We calculated maximum atomic spin moments for 10 crystals of space group P3m1 with LDA, running FLEUR. The values follow. Structures come from an earlier relaxation with PBE+D3(BJ). Mean atomic masses come from the formulas, not from the calculations.

```
crystal    max. spin moment of an atom (μB)  mean atomic mass (u)
NaIn2CuI8                             0.000                   111
Re2TeSeS2                             0.007                   107
NbReSe3S                              0.000                    91
VW3Se2S6                              0.001                    79
VMoTeSeS2                             0.000                    70
VAsBr                                 0.000                    69
VSn4SeS9                              1.059                    60
VSbS4                                 0.980                    50
GdAlO3                                6.853                    46
TiAlO3                                0.694                    25
```

Crystals with a larger maximum atomic spin moment mostly have a lower mean atomic mass. An exception is Re2TeSeS2. Its maximum atomic spin moment, 0.007 μB, is larger than that of VAsBr, 0.000 μB, but its mean atomic mass, 107 u, is higher than the 69 u of VAsBr.